# Crystals of three elements and their calculated density and volume per atom

For 10 crystals of three elements, the density and volume per atom given below were obtained from PBE calculations performed in VASP 6.6.1. The column for mean atomic mass is derived from the formula and does not depend on the calculations.

| crystal | density (g/cm³) | volume per atom (Å³) | mean atomic mass (u) |
|---|---|---|---|
| LiAl2O3 (R32) | 3.36 | 8.96 | 18.15 |
| Al3Si2N3 (P1) | 2.96 | 12.56 | 22.39 |
| SnBi2O5 (I-4m2) | 8.34 | 15.35 | 77.08 |
| Ga5InP6 (Pmmm) | 5.01 | 17.94 | 54.11 |
| AlGa5As6 (P-4m2) | 4.82 | 23.68 | 68.76 |
| KTaSe3 (P2_1) | 5.70 | 26.64 | 91.39 |
| PbTeS4 (Cmmm) | 4.75 | 26.95 | 77.17 |
| Ge2Sb3Se (I4/mmm) | 5.75 | 28.35 | 98.25 |
| Mg6ZrN (F-43m) | 1.65 | 31.57 | 31.38 |
| Hf2SnTe6 (P-31m) | 6.87 | 33.34 | 137.92 |

The data show a tendency for the density to be higher in crystals whose mean atomic mass is higher. The tendency does not hold for KTaSe3 relative to SnBi2O5: with 91.39 u against 77.08 u, KTaSe3 has the higher mean atomic mass, but its density of 5.70 g/cm³ is lower than that of SnBi2O5, 8.34 g/cm³. That KTaSe3 is less dense than SnBi2O5 despite its heavier atoms is explained by the room its atoms occupy: the volume per atom is 26.64 Å³, compared with 15.35 Å³. Likewise, PbTeS4 has a higher mean atomic mass than Ga5InP6 (77.17 u and 54.11 u, respectively), while the density of PbTeS4 (4.75 g/cm³) is lower than that of Ga5InP6 (5.01 g/cm³). The volume per atom is 26.95 Å³ for PbTeS4 and 17.94 Å³ for Ga5InP6. This difference outweighs the heavier atoms of PbTeS4, which is why PbTeS4 is the less dense crystal. With almost equal mean atomic mass, 77.08 u for SnBi2O5 and 77.17 u for PbTeS4, the two crystals still differ markedly in density, at 8.34 g/cm³ and 4.75 g/cm³. The mean density is 3.71 g/cm³ among the 3 crystals that contain aluminium and 5.44 g/cm³ among the remainder.